The Poisson's ratio, volume per atom and shear modulus given here for 12 crystals that contain tin are computed values. They come from MACE-MPA-0 calculations carried out with MACE 0.3.16.

```
crystal             Poisson's ratio  volume per atom (Å³)  shear modulus (GPa)
Si5SnC6 (P31m)                 0.22                 11.42               135.38
HfSnO4 (Cmmm)                  0.29                 12.69                92.77
Co4GeSn (P-6m2)                0.40                 12.71                40.17
NaSn2BiO6 (R3)                 0.28                 13.41                57.29
NiCu4PdSn2 (Pmm2)              0.36                 14.45                39.34
Ni2Pd4Ge2Sn (Pm)               0.37                 15.11                39.32
SnC (wurtzite)                 0.32                 16.31                49.31
NiPd2Sn4 (Cm)                  0.34                 20.31                32.10
Zr2CoAuSn2 (R3m)               0.30                 21.11                55.20
Mg2SiSnP4 (I-4)                0.34                 23.17                28.66
La3Rh3SnSb2 (Amm2)             0.34                 23.27                33.86
SnSb7 (R3m)                    0.36                 32.26                10.04
```

The Poisson's ratio of Co4GeSn is the highest in this set, at 0.40. At the other end, Si5SnC6 has a Poisson's ratio of 0.22. Crystals with a higher Poisson's ratio tend to have a lower shear modulus. The trend is not strict. Compare Co4GeSn with Mg2SiSnP4. The Poisson's ratio is 0.40 for Co4GeSn and 0.34 for Mg2SiSnP4. The shear modulus, however, is 40.17 GPa for Co4GeSn and 28.66 GPa for Mg2SiSnP4, so that of Co4GeSn is higher. NiCu4PdSn2 and NiPd2Sn4 form another exception. The Poisson's ratio of NiCu4PdSn2 (0.36) is higher than that of NiPd2Sn4 (0.34). The shear modulus of NiCu4PdSn2 (39.34 GPa) is, however, higher than that of NiPd2Sn4 (32.10 GPa).